# Computed formation energy and maximum atomic spin moment of crystals of space group Ima2

For 14 crystals of space group Ima2, formation energy and maximum atomic spin moment were calculated with PBE in VASP 6.6.1 and are given in the table. The mean atomic mass was derived from the formula alone. Calculations of this kind do not show whether all of these crystals can be made, and some of them exist only on paper.

```
crystal      formation energy (eV/atom)  mean atomic mass (u)  max. spin moment of an atom (μB)
Nb2VRe3Ge3                       -0.152                   113                              0.00
Hf2VRu3As3                       -0.615                   104                              1.27
Ta2NbCo3Ge3                      -0.354                    94                              0.50
VMn2Rh3Ge3                       -0.337                    76                              3.58
CrRhGe                           -0.241                    76                              3.12
VRuGe                            -0.262                    75                              1.33
NbFeGe                           -0.353                    74                              1.79
Ti3Fe2RuGe3                      -0.577                    64                              0.00
VRuSi                            -0.524                    60                              1.06
Nb2MnFe3Si3                      -0.487                    55                              2.76
Na2SrV4                           0.750                    48                              1.11
CoNiB                            -0.233                    43                              0.49
MnB12AsC                         -0.013                    18                              3.56
CoBPC12                           0.878                    16                              0.61
```

With a maximum atomic spin moment of 3.58 μB, VMn2Rh3Ge3 was close to MnB12AsC at 3.56 μB. In mean atomic mass, however, the two stood apart, at 76 u and 18 u. Sorting by maximum atomic spin moment gave no clear order in mean atomic mass.